# Films with (11-20) faces that contain carbon: surface energy and mean nearest-neighbour distance

The table below lists the surface energy and mean nearest-neighbour distance of 19 films with (11-20) faces that contain carbon, calculated with PET-OMAD-S in UPET.

```
crystal            crystal structure   film  surface energy (J/m²)  mean nearest-neighbour distance (Å)
SiGe5C2(11-20)                  P3m1  9.0 Å                  0.703                                 2.13
SiGe2C(11-20)                   P3m1  7.2 Å                  0.814                                 2.05
Si3Ge2C(11-20)                  P3m1  5.5 Å                  0.848                                 2.14
In2CO(11-20)                   P-6m2  5.8 Å                  0.883                                 2.18
Si3C(11-20)                      R3m  8.5 Å                  0.990                                 1.99
Si3GeSn2C4(11-20)               P3m1  5.2 Å                  1.336                                 1.94
VTlC2(11-20)                     R3m  3.5 Å                  1.390                                 1.89
VGaC2(11-20)                    P3m1  8.4 Å                  1.491                                 1.87
Ga4C3(11-20)                    R-3m  5.1 Å                  1.497                                 1.96
TaCrC2(11-20)                  P-6m2  7.2 Å                  1.500                                 1.99
TiSiC2(11-20)                 P6_3mc  6.4 Å                  1.924                                 1.87
GeSiC2(11-20)                    R3m  4.8 Å                  1.983                                 1.66
Zr2SnC(11-20)               P6_3/mmc  6.7 Å                  2.062                                 2.38
TaSiC2(11-20)                   P3m1  6.4 Å                  2.198                                 1.90
WSiC2(11-20)                     R3m  7.7 Å                  2.269                                 1.88
Nb2AlC(11-20)               P6_3/mmc  7.7 Å                  2.657                                 2.26
LiBC(11-20)                 P6_3/mmc  8.2 Å                  2.971                                 1.74
ScNbC2(11-20)                   R-3m  6.3 Å                  2.998                                 2.08
Nb3VC2(11-20)                   P3m1  6.2 Å                  3.101                                 2.05
```

Plotting the mean nearest-neighbour distance against the surface energy for these entries gives no recognizable trend. Reading down the surface energy column, the highest value is that of Nb3VC2(11-20), 3.101 J/m², and the lowest value is that of SiGe5C2(11-20), 0.703 J/m². For the 3 entries that contain niobium, the surface energy averages 2.919 J/m². For all other entries it averages 1.554 J/m².